## Table of maximum shift of a host atom and maximum atomic spin moment for gallium vacancies

This table collects calculated maximum shift of a host atom and maximum atomic spin moment for 12 gallium vacancies. All values come from PBE calculations carried out in GPAW 26.7.0.

| crystal | crystal structure | defect | max. shift of a host atom (Å) | max. spin moment of an atom (μB) |
|---|---|---|---|---|
| Ga2FeSe4 | P-42m | Ga vacancy, cell of 27 atoms | 0.20 | 3.22 |
| Mn2Al2GaGe | P4mm | Ga vacancy, cell of 23 atoms | 0.12 | 2.16 |
| MnGa4 | Im-3m | Ga vacancy, cell of 29 atoms | 0.21 | 1.03 |
| AlGa3S6 | Cm | Ga vacancy (site 3 of 3), cell of 29 atoms | 0.99 | 0.20 |
| ZnGa2Te4 | I-4 | Ga vacancy (site 2 of 2), cell of 34 atoms | 0.88 | 0.19 |
| GaS | – | Ga vacancy, sheet, cell of 35 atoms | 0.80 | 0.14 |
| Ga2SeS | – | Ga vacancy (next to 1 Ga, 2 S and 1 Se), sheet, cell of 35 atoms | 1.33 | 0.13 |
| NbGaC2 | P6_3mc | Ga vacancy, cell of 31 atoms | 0.66 | 0.12 |
| AlGa5Se6 | – | Ga vacancy (site 3 of 3), sheet, cell of 35 atoms | 2.26 | 0.11 |
| Ga2CdTe4 | I-4 | Ga vacancy (site 2 of 2), cell of 34 atoms | 0.80 | 0.09 |
| Ga7Te10 | R32 | Ga vacancy (site 1 of 3), cell of 33 atoms | 1.43 | 0.05 |
| GaInSe2 | – | Ga vacancy, sheet, cell of 31 atoms | 1.21 | 0.03 |

The maximum shift of a host atom ranges from 0.12 Å for the Ga vacancy in Mn2Al2GaGe to 2.26 Å for the Ga vacancy in AlGa5Se6. As a rule, though not without exceptions, the crystals whose maximum shift of a host atom is larger have the smaller maximum atomic spin moment. The tendency does not hold for the Ga vacancy in AlGa3S6 and the Ga vacancy in NbGaC2. With a maximum shift of a host atom of 0.99 Å, the Ga vacancy in AlGa3S6 exceeds the Ga vacancy in NbGaC2 (0.66 Å), while its maximum atomic spin moment of 0.20 μB is larger than the 0.12 μB of the Ga vacancy in NbGaC2.